# Volume per atom and formation energy calculated for crystals of space group P-4m2

We calculated the volume per atom and formation energy of 8 crystals of space group P-4m2 with MACE-MPA-0 in MACE. The results are collected in the table. Only the chemical formula is needed for the mean atomic mass, so it is not a result of the calculations.

```
crystal    mean atomic mass (u)  volume per atom (Å³)  formation energy (eV/atom)
ScZnGaC2                  40.82                 14.03                       0.406
HgCdTe2                  142.05                 36.89                      -0.340
Ba3Sr2Bi3                151.77                 43.55                      -0.680
MgZnTe2                   86.22                 32.22                      -0.682
Zr2HfVS8                  55.70                 19.74                      -1.089
Mg3CdO4                   31.17                 13.26                      -2.330
HfNbSn2O8                 53.07                 11.79                      -2.395
Zr2HfNbO8                 48.49                 11.41                      -3.290
```

Of the crystals listed, Ba3Sr2Bi3 has the largest volume per atom (43.55 Å³) and Zr2HfNbO8 the smallest (11.41 Å³). The mean atomic mass and the volume per atom tend to rise together: a higher mean atomic mass usually comes with a larger volume per atom. HfNbSn2O8 does not follow this tendency: its mean atomic mass is higher than that of ScZnGaC2 (53.07 u compared with 40.82 u), yet its volume per atom is smaller (11.79 Å³ compared with 14.03 Å³).